The values in this table come from PET-OMat-S calculations in UPET and cover the shear modulus and lattice parameter a of 14 crystals with the rock-salt structure.

| crystal | shear modulus (GPa) | a (Å) |
|---|---|---|
| BeO | 109.2 | 3.66 |
| CrC | 178.3 | 4.07 |
| AlP | 53.9 | 5.06 |
| SnO | 32.7 | 5.12 |
| GaP | 25.9 | 5.16 |
| TaAs | 45.7 | 5.27 |
| HfAs | 50.0 | 5.42 |
| InP | 34.8 | 5.54 |
| BaO | 37.3 | 5.61 |
| KH | 10.4 | 5.70 |
| YSe | 17.1 | 5.77 |
| AlTe | 28.6 | 5.86 |
| GeTe | 28.9 | 6.00 |
| HgTe | 18.8 | 6.15 |

- The largest lattice parameter a belongs to HgTe (6.15 Å), the smallest to BeO (3.66 Å).
- Ranking the crystals by lattice parameter a and by shear modulus gives broadly opposite orders, with a larger lattice parameter a usually meaning a lower shear modulus.
- The tendency does not hold between BaO and GaP: the lattice parameter a is 5.61 Å for BaO and 5.16 Å for GaP, but the shear modulus is 37.3 GPa for BaO and 25.9 GPa for GaP, so BaO has the higher shear modulus.